Computed values of band gap and mean nearest-neighbour distance for films with (010) faces

My calculations with r2SCAN in VASP gave the band gap and mean nearest-neighbour distance of the 10 films with (010) faces shown in the table.

```
crystal,crystal structure,film,band gap (eV),mean nearest-neighbour distance (Å)
CaCl2(010),Pnnm,9.6 Å,5.938,2.70
ZrHfO4(010),Pc,10.5 Å,4.480,2.01
NiRuSiGe(010),Pmn2_1,5.5 Å,0.000,2.36
CoNiSi2(010),Pmc2_1,11.5 Å,0.000,2.24
TaNbO5(010),P2_1/m,3.8 Å,3.187,1.85
WMo2(010),Fmmm,11.1 Å,0.000,2.67
SiGeO4(010),Pc,21.2 Å,3.531,1.65
AlBN2(010),Cm,5.3 Å,2.406,1.52
ZrHfTi2O8(010),Imm2,10.1 Å,2.180,1.92
Cd4TeSeS2(010),Cm,6.4 Å,2.140,2.56
```

Of all the crystals in the table, CaCl2(010) has the largest mean nearest-neighbour distance (2.70 Å) and AlBN2(010) the smallest (1.52 Å). Comparing the band gap with the mean nearest-neighbour distance, I did not see a consistent pattern in these crystals.